## Point defects in crystals that contain bromine: calculated defect formation energy and gap between filled and empty levels

The following table gathers calculated values of the defect formation energy and gap between filled and empty levels for 12 point defects in crystals that contain bromine. All of them come from PBE calculations carried out in VASP.

| crystal | crystal structure | defect | defect formation energy (eV) | gap between filled and empty levels (eV) |
|---|---|---|---|---|
| MoPBr | – | P-on-Br antisite, sheet, cell of 36 atoms | −0.07 | 0.1 |
| PbSbBrO2 | I4mm | Pb-on-Sb antisite, cell of 25 atoms | 0.27 | 0.0 |
| TaAsBr | – | Ta vacancy, sheet, cell of 35 atoms | 0.91 | 0.0 |
| K3BrCl2 | P-6m2 | Br interstitial, cell of 25 atoms | 0.99 | 0.0 |
| Tl3Br2Cl | P-6m2 | Tl interstitial, −2.4% biaxial strain in the (0001) plane, cell of 25 atoms | 1.17 | 0.0 |
| Li2BrCl | P4/mmm | Li interstitial, cell of 33 atoms | 2.02 | 0.7 |
| CsCu2Br3 | Cmcm | Cu-on-Br antisite (4-fold site), cell of 24 atoms | 2.63 | 1.9 |
| Li6BrClO2 | P4/mmm | Li vacancy (2-fold site), cell of 29 atoms | 3.65 | 0.0 |
| Na3GdBr6 | R3 | Na vacancy (site 2 of 3), cell of 29 atoms | 4.23 | 0.0 |
| Na6BrCl5 | Cmmm | Na vacancy (site 4 of 4), cell of 23 atoms | 4.61 | 0.0 |
| KBrO3 | R3m | K vacancy, cell of 44 atoms | 5.14 | 0.0 |
| LiBr | rock salt | Br-on-Li antisite, cell of 54 atoms | 8.04 | 1.5 |

The defect formation energy spans a range from −0.07 eV for the P-on-Br antisite in MoPBr to 8.04 eV for the Br-on-Li antisite in LiBr. No clear connection between the defect formation energy and the gap between filled and empty levels emerges from these data. Averaged over the 3 crystals that contain lithium, the defect formation energy is 4.57 eV, compared with 2.21 eV for the remaining ones. Defect energies are for neutral defects, with atoms exchanged with the pure elements.